**Films that contain oxygen: minimum direct gap and electron affinity**

The 11 films that contain oxygen in the table come with their minimum direct gap and electron affinity. These are PBE+D3(BJ) results from VASP. Before these calculations, all structures had been relaxed with PBE.

| crystal | crystal structure | film | minimum direct gap (eV) | electron affinity (eV) |
|---|---|---|---|---|
| MgSiO3(100) | C2/m | 12.6 Å | 4.607 | 3.250 |
| SiO2(110) | rutile | 6.0 Å | 4.085 | 4.040 |
| GeO2(0001) | P3_121 | 11.5 Å | 3.511 | 5.035 |
| CsNa2BO3(100) | Pmmn | 11.7 Å | 2.273 | 1.797 |
| SnO2(100) | rutile | 4.8 Å | 1.874 | 6.258 |
| ZnAlInO4(11-20) | R3m | 8.2 Å | 1.660 | 4.416 |
| MgZnO2(10-10) | R-3m | 5.3 Å | 1.022 | 3.790 |
| AlInO3(001) | C2/m | 17.6 Å | 0.974 | 5.327 |
| ZnSnO3(100) | C2/m | 19.0 Å | 0.609 | 5.532 |
| Sn3PbO8(010) | Cmmm | 6.9 Å | 0.596 | 7.040 |
| Cs2O(11-20) | R-3m | 10.7 Å | 0.577 | 1.564 |

The table shows no clear link between electron affinity and minimum direct gap.